This table holds formation energy and band gap on the k-point mesh for 10 crystals that contain manganese. The values come from PBE+U calculations run in VASP. A gap below 0.1 eV counts as zero.

```
crystal      structure  formation energy (eV/atom)  gap on the k-point mesh (eV)
MnPdPt2O6         Cmmm                       -1.23                           0.6
Mn2FePb2O8      P2_1/m                       -1.46                           1.0
Mn4Ir2O9         P-3c1                       -1.63                           0.0
MnCrSnO4    P2_12_12_1                       -1.88                           0.1
Mn2Ga2O5          Ima2                       -2.07                           1.1
LiTbMn6O8           R3                       -2.11                           0.8
CsMnW2O8           P-1                       -2.15                           1.9
MgMnC2O6           R-3                       -2.24                           4.1
Li2MnOF3          C2/m                       -2.82                           1.7
BaScMnO4          Pnma                       -2.88                           1.5
```

No crystal here exceeds the formation energy of MnPdPt2O6, which is -1.23 eV/atom, and none falls below that of BaScMnO4, which is -2.88 eV/atom. In most pairs, the crystal with the higher formation energy has the smaller band gap on the k-point mesh. MnPdPt2O6 and Mn4Ir2O9 go against this. The formation energy is -1.23 eV/atom for MnPdPt2O6 and -1.63 eV/atom for Mn4Ir2O9, while the band gap on the k-point mesh is 0.6 eV for MnPdPt2O6 and 0.0 eV for Mn4Ir2O9, so MnPdPt2O6 has the larger band gap on the k-point mesh despite its higher formation energy.